### Table of crystals of space group R-3m that contain oxygen with band gap, density and mean nearest-neighbour distance

We tabulate the band gap, density and mean nearest-neighbour distance for 10 crystals of space group R-3m that contain oxygen. Every entry was calculated. The method is LAK, and the program is VASP.

```
crystal    band gap (eV)  density (g/cm³)  mean nearest-neighbour distance (Å)
CoNiO2             0.000              6.2                               1.8622
WMoO6              0.608              5.6                               1.9079
ZrSiO4             2.008              5.3                               1.9312
CoPdO2             0.000              7.5                               1.9560
LiCoO2             2.233              4.9                               1.9824
ZrGeO4             2.193              6.1                               2.1079
InAgO2             0.859              6.9                               2.1446
AgBiO2             1.331              7.6                               2.1772
ZrNbO4             0.000              6.2                               2.2049
Cs2Al2SO3          4.359              4.0                               2.2416
```

Compare ZrGeO4 with ZrNbO4. Their densities are close, 6.1 g/cm³ and 6.2 g/cm³. Their band gaps are not, 2.193 eV and 0.000 eV. The band gap mostly falls as the density grows. A few crystals may break this pattern. AgBiO2 and CoNiO2 go against this tendency. AgBiO2 has the higher density, 7.6 g/cm³ against 6.2 g/cm³. Yet its band gap is larger, 1.331 eV against 0.000 eV.